A table of bulk modulus and Young's modulus for crystals of space group P2_1/m

The table lists the bulk modulus and Young's modulus of 15 crystals of space group P2_1/m, which I calculated with MACE-MPA-0 in MACE.

```json
[
  {"crystal": "BaTiAl2O6", "bulk modulus (GPa)": 48, "Young's modulus (GPa)": 81.61},
  {"crystal": "SiGeSn2", "bulk modulus (GPa)": 52, "Young's modulus (GPa)": 50.50},
  {"crystal": "ZnAl2Ni", "bulk modulus (GPa)": 96, "Young's modulus (GPa)": 119.51},
  {"crystal": "CuAg", "bulk modulus (GPa)": 99, "Young's modulus (GPa)": 82.30},
  {"crystal": "La2AlPt4Si2Ge", "bulk modulus (GPa)": 113, "Young's modulus (GPa)": 89.65},
  {"crystal": "Ni3PtGe4", "bulk modulus (GPa)": 123, "Young's modulus (GPa)": 126.90},
  {"crystal": "GeSn2N4", "bulk modulus (GPa)": 139, "Young's modulus (GPa)": 96.14},
  {"crystal": "HfTiSiGe", "bulk modulus (GPa)": 148, "Young's modulus (GPa)": 221.26},
  {"crystal": "FeCo2Pd", "bulk modulus (GPa)": 160, "Young's modulus (GPa)": 124.07},
  {"crystal": "Zr2NiPtSi2", "bulk modulus (GPa)": 169, "Young's modulus (GPa)": 230.18},
  {"crystal": "CoPtSiGe", "bulk modulus (GPa)": 170, "Young's modulus (GPa)": 188.53},
  {"crystal": "Ti2NiPtSi2", "bulk modulus (GPa)": 179, "Young's modulus (GPa)": 232.90},
  {"crystal": "Hf2NiPtSi2", "bulk modulus (GPa)": 187, "Young's modulus (GPa)": 236.88},
  {"crystal": "Ta2NiPtSi2", "bulk modulus (GPa)": 257, "Young's modulus (GPa)": 278.06},
  {"crystal": "TiTaNb2Re4", "bulk modulus (GPa)": 301, "Young's modulus (GPa)": 304.42}
]
```

TiTaNb2Re4 has the highest Young's modulus in the table (304.42 GPa), and SiGeSn2 has the lowest Young's modulus (50.50 GPa). Crystals with a higher bulk modulus mostly have a higher Young's modulus as well. One exception is La2AlPt4Si2Ge: its bulk modulus is higher than that of ZnAl2Ni (113 GPa against 96 GPa), yet its Young's modulus is lower (89.65 GPa against 119.51 GPa). Taking the 3 crystals that contain aluminium separately, I get a mean Young's modulus of 96.92 GPa. The other crystals average 181.01 GPa.